Calculated formation energy, volume per atom and density for crystals of three elements

Calculations with MACE-MPA-0 in MACE 0.3.16 supplied the formation energy, volume per atom and density for the 10 crystals of three elements listed here. The column for mean atomic mass stands apart from the others, since it is obtained from the formula alone.

\begin{tabular}{lrrrrr}
\hline
crystal & structure & mean atomic mass (u) & formation energy (eV/atom) & volume per atom (Å³) & density (g/cm³) \\
\hline
MgAg2Pb & P6\_3/mmc & 111.81 & 0.11 & 23.27 & 8.0 \\
InAu2Sn & F-43m & 156.87 & 0.02 & 22.04 & 11.8 \\
Ta3Nb3Ga2 & Pmm2 & 120.13 & -0.17 & 17.14 & 11.6 \\
LaNiC2 & Amm2 & 55.41 & -0.33 & 13.91 & 6.6 \\
FeCoB2 & Cc & 34.10 & -0.37 & 7.75 & 7.3 \\
Ir3RuSi8 & Cmmm & 75.20 & -0.45 & 15.62 & 8.0 \\
Sc2ZnSi & P4/mmm & 45.84 & -0.47 & 18.08 & 4.2 \\
Ti3AlN & Pm-3m & 36.92 & -1.03 & 14.06 & 4.4 \\
ZrSn3O8 & Immm & 47.95 & -2.21 & 12.83 & 6.2 \\
MgTi2O5 & Cmcm & 25.00 & -3.16 & 11.71 & 3.5 \\
\hline
\end{tabular}

As a rule, though not without exceptions, the density rises with the formation energy. The tendency does not hold everywhere. For LaNiC2, the formation energy is -0.33 eV/atom, above the -0.45 eV/atom of Ir3RuSi8, but the density of LaNiC2, 6.6 g/cm³, is lower than that of Ir3RuSi8, 8.0 g/cm³. The spread in formation energy is bounded by MgTi2O5, at -3.16 eV/atom, and MgAg2Pb, at 0.11 eV/atom.